All values of maximum atomic spin moment and maximum gap near the Fermi level in this table come from PBE+D3 calculations performed with CP2K on 11 point defects in crystals that contain silicon. For every crystal, the structure entering these calculations had first been relaxed with PBEsol.

```
crystal    crystal structure                                      defect  max. spin moment of an atom (μB)  max. gap near the Fermi level (eV)
MgSiN2                Pna2_1                                      25% Al                              0.18                               3.765
Si3N4                 P6_3/m  middle pair of C dopants, cell of 28 atoms                              0.85                               2.306
MgZnSi2O6                 R3                  Sb-doped, cell of 40 atoms                              0.40                               2.689
Si2GeN4                   Pm                                     6.25% S                              0.38                               1.474
Mg2SiSnN4                I-4                  Ga-doped, cell of 32 atoms                              0.18                               2.163
SrSi6N8                 Imm2                                     12.5% C                              0.77                               1.814
Si2GeO6                   C2           Li interstitial, cell of 37 atoms                              0.78                               3.586
Si2N2O                Cmc2_1                 N vacancy, cell of 29 atoms                              0.46                               1.703
Si3Ge3N8                R-3m                                     12.5% C                              0.53                               1.157
SiO2                P4_12_12                  Sb-doped, cell of 24 atoms                              0.49                               3.101
SiGeSnN4                  Cm  Ge vacancy (6-fold site), cell of 27 atoms                              0.66                               0.787
```

Comparing the maximum atomic spin moment with the maximum gap near the Fermi level across the table reveals no systematic trend. At the upper end of the range of maximum gap near the Fermi level lies MgSiN2 with 25% Al with 3.765 eV, and at the lower end the Ge vacancy in SiGeSnN4 with 0.787 eV. The 8 crystals that contain nitrogen have a mean maximum gap near the Fermi level of 1.896 eV, compared with 3.125 eV for the rest. Despite nearly equal maximum atomic spin moment (0.77 μB for SrSi6N8 with 12.5% C, 0.78 μB for the Li interstitial in Si2GeO6), these two crystals differ clearly in maximum gap near the Fermi level (1.814 eV and 3.586 eV).